Calculated defect formation energy, outward shift of the neighbours and density of states near the Fermi level of point defects in crystals that contain aluminium

The table below lists the defect formation energy, outward shift of the neighbours and density of states near the Fermi level of 8 point defects in crystals that contain aluminium, which I calculated with LDA in Quantum ESPRESSO 7.5.

```
crystal,crystal structure,defect,defect formation energy (eV),mean outward shift of neighbours (Å),DOS within 0.4 eV of the Fermi level (states/eV per atom)
ScAl3,Cu3Au type,"Sc vacancy, cell of 31 atoms",2.63,-0.063,0.3
Al4Ni2AgRu,P4/mmm,"Ni vacancy (site 1 of 2), cell of 31 atoms",1.18,-0.010,0.4
TiAlMoC,P-6m2,"Al-on-Mo antisite, cell of 32 atoms",1.19,0.011,0.5
Zr2AlC,P6_3/mmc,"Zr vacancy, cell of 31 atoms",5.96,0.134,0.5
Al2Ga2PN3,Pmm2,"Al-on-Ga antisite (next to 4 N), cell of 32 atoms",-1.75,-0.048,0.0
BaAl4,I4/mmm,"Al vacancy (5-fold site), +1.5% biaxial strain in the (001) plane, cell of 24 atoms",1.40,-0.165,0.3
Ti4AlInC2,P-6m2,"In vacancy, cell of 31 atoms",2.54,0.003,0.5
Al2Cu3Ru3,R-3m,"Ru-on-Cu antisite (next to 2 Cu and 6 Ru), cell of 32 atoms",0.63,0.042,0.7
```

Of the crystals in the table, the Zr vacancy in Zr2AlC has the largest outward shift of the neighbours (0.134 Å) and the Al vacancy in BaAl4 the smallest (-0.165 Å). As a rule, though with some exceptions, I find a higher density of states near the Fermi level for crystals whose outward shift of the neighbours is larger. This does not hold for the Al-on-Ga antisite in Al2Ga2PN3 and the Al vacancy in BaAl4. Although the outward shift of the neighbours of the Al-on-Ga antisite in Al2Ga2PN3 is larger (-0.048 Å compared with -0.165 Å), its density of states near the Fermi level of 0.0 states/eV per atom is lower than the 0.3 states/eV per atom of the Al vacancy in BaAl4.

Each defect is neutral. Atoms added or removed are exchanged with the pure elements, and the energies are given on that basis.